Calculated minimum optical phonon frequency, maximum zone-centre phonon frequency without LO shift and Fermi velocity across crystals of space group P6/mmm

Calculations with rev-vdW-DF2 in CP2K supplied the minimum optical phonon frequency, maximum zone-centre phonon frequency without LO shift and Fermi velocity shown here for 7 crystals of space group P6/mmm. Values of mean atomic mass follow from the formula alone.

| crystal | min. optical phonon at Γ (cm⁻¹) | max. phonon at Γ, no LO shift (cm⁻¹) | mean atomic mass (u) | mean Fermi velocity (×10⁵ m/s) |
|---|---|---|---|---|
| Ti | 125.15 | 213.77 | 47.9 | 2.292 |
| BaGa2 | 77.45 | 188.19 | 92.3 | 3.002 |
| Zr | 59.00 | 143.79 | 91.2 | 3.281 |
| LaAg2 | 76.34 | 145.06 | 118.2 | 4.188 |
| Nb | -171.63 | 190.66 | 92.9 | 4.511 |
| Ta | -111.92 | 149.68 | 180.9 | 4.624 |
| LaGa2 | -54.85 | 246.99 | 92.8 | 5.158 |

In general, a higher minimum optical phonon frequency goes with a lower Fermi velocity in this table. For LaGa2 (minimum optical phonon frequency -54.85 cm⁻¹, Fermi velocity 5.158 ×10⁵ m/s) and Nb (minimum optical phonon frequency -171.63 cm⁻¹, Fermi velocity 4.511 ×10⁵ m/s), the tendency fails: the higher minimum optical phonon frequency belongs to LaGa2, yet its Fermi velocity is higher. For BaGa2 and LaAg2, the minimum optical phonon frequency hardly differs (77.45 cm⁻¹ against 76.34 cm⁻¹), while the Fermi velocity does (3.002 ×10⁵ m/s against 4.188 ×10⁵ m/s). Among all entries, LaGa2 shows the highest Fermi velocity (5.158 ×10⁵ m/s) and Ti the lowest (2.292 ×10⁵ m/s).

Imaginary phonon frequencies are listed here as negative numbers. Where one appears, the structure is not stable in this form.